Computed band gaps of selected crystals that contain scandium

Below are the band gaps of 21 crystals that contain scandium. The values are results of r2SCAN calculations carried out with GPAW. Structural relaxation had been carried out beforehand with LDA. The column of mean atomic mass is derived from the formula of each crystal rather than calculated.

| crystal | structure | band gap (eV) | mean atomic mass (u) |
|---|---|---|---|
| YScAlN3 | P3m1 | 0.7 | 33.81 |
| ScInN2 | R-3m | 2.3 | 46.95 |
| ScAlGa2In2N6 | P1 | 2.4 | 43.76 |
| LuScTiGeO6 | R3 | 2.1 | 43.64 |
| ScGaIn2O6 | R3 | 3.2 | 44.03 |
| CuScO2 | P6_3/mmc | 2.6 | 35.12 |
| ScZrInCo2 | Cmmm | 0.0 | 73.77 |
| Sc2TiGeO6 | R3 | 1.9 | 30.64 |
| YScN2 | Pmmn | 0.4 | 40.47 |
| ScAlGaInO6 | R3 | 4.1 | 35.25 |
| ScInO3 | P6_3/mmc | 3.2 | 41.55 |
| ScAlN2 | R-3m | 1.2 | 24.99 |
| YSc2InN4 | Pmm2 | 1.2 | 43.71 |
| Sc2AlN3 | C2/m | 0.7 | 26.49 |
| Y2ScAlGaIn3N8 | Cm | 1.8 | 48.50 |
| ScGaInN3 | P2_1 | 2.7 | 45.25 |
| Sc2SeS2 | I-4m2 | 0.7 | 46.60 |
| ScInN2 | Pmmn | 2.2 | 46.95 |
| Sc2GeTe2Se2 | Imm2 | 0.5 | 82.24 |
| ScCoTeSe | P3m1 | 0.0 | 77.61 |
| Sc2ZnSe2S2 | Cmm2 | 2.2 | 53.91 |

For the 6 crystals that contain oxygen, the mean band gap is 2.9 eV. The rest have a mean of 1.3 eV. Comparing the band gap with the mean atomic mass for these crystals gives no clear relation.